This table lists distance to the site's neighbours and maximum atomic spin moment for 17 point defects in crystals that contain caesium, all calculated with r2SCAN in VASP 6.6.1.

| crystal | crystal structure | defect | mean distance to neighbours (Å) | max. spin moment of an atom (μB) |
|---|---|---|---|---|
| CsClO3 | P2_1/m | 12.5% Se | 1.666 | 0.21 |
| Cs2CoF6 | Fm-3m | Ni-doped, cell of 36 atoms | 1.789 | 3.45 |
| Cs2Al2As2O7 | Imm2 | N-doped, cell of 26 atoms | 1.834 | 0.56 |
| Cs2PtC2 | P-3m1 | Au-doped, cell of 30 atoms | 1.987 | 0.04 |
| Cs2NaYF6 | Fm-3m | Zr-doped, cell of 40 atoms | 2.134 | 0.75 |
| CsMgF3 | cubic perovskite | 25% In | 2.327 | 0.50 |
| Cs2MgZnF6 | Fm-3m | Sb-doped, cell of 40 atoms | 2.368 | 0.40 |
| Cs2AgAuCl6 | I4/mmm | Se-doped, cell of 30 atoms | 2.445 | 0.51 |
| CsLi3S2 | P-3m1 | As-doped, cell of 36 atoms | 2.470 | 0.36 |
| Cs2PtI6 | Fm-3m | 16.7% Te | 2.646 | 0.45 |
| Cs2InAgBr6 | Fm-3m | 8.33% Se | 2.664 | 0.47 |
| Cs2PtF6 | P-3m1 | 16.7% Sr | 2.865 | 0.22 |
| CsLaS2 | R-3m | P-doped, cell of 28 atoms | 3.000 | 0.32 |
| Cs2NaLaCl6 | Fm-3m | Te-doped, cell of 30 atoms | 3.107 | 0.47 |
| CsH | CsCl type | O-doped, cell of 32 atoms | 3.203 | 0.49 |
| Cs2SnSe3 | C2/m | 25% Sr | 3.393 | 0.22 |
| CsRbIBr | P4/mmm | 12.5% Te | 3.726 | 0.45 |

Ni-doped Cs2CoF6 has the largest maximum atomic spin moment here, 3.45 μB. At the other end is Au-doped Cs2PtC2, with 0.04 μB. As far as this table goes, maximum atomic spin moment and distance to the site's neighbours look unrelated. Averaged over the 5 crystals that contain fluorine, maximum atomic spin moment comes to 1.06 μB. For all the others it's 0.38 μB.